# Band gaps of crystals that contain bromine

The band gaps shown for these 10 crystals that contain bromine come from HSE03 calculations run in VASP. The geometries used here had been relaxed with r2SCAN. Mean atomic masses come from the chemical formulas, not from the calculations.

```
crystal      structure  mean atomic mass (u)  band gap (eV)
LiBr         rock salt                    43          5.970
NaBr         rock salt                    51          5.176
Na3ScBr4F2      I4/mmm                    47          4.700
ScBr3        ReO3 type                    71          2.881
CsCu2Br3          Cmcm                    83          2.811
VCuBr2F           P2/m                    59          1.858
AgBr         rock salt                    94          1.811
Cs2SnI4BrCl       I4mm                   112          1.106
K2CuSbBr6        Fm-3m                    74          0.933
AuBr         rock salt                   138          0.000
```

In most cases, a crystal with a larger band gap has a lower mean atomic mass. AgBr has a larger band gap than K2CuSbBr6 (1.811 eV against 0.933 eV). Its mean atomic mass, at 94 u, is nevertheless higher than the 74 u of K2CuSbBr6.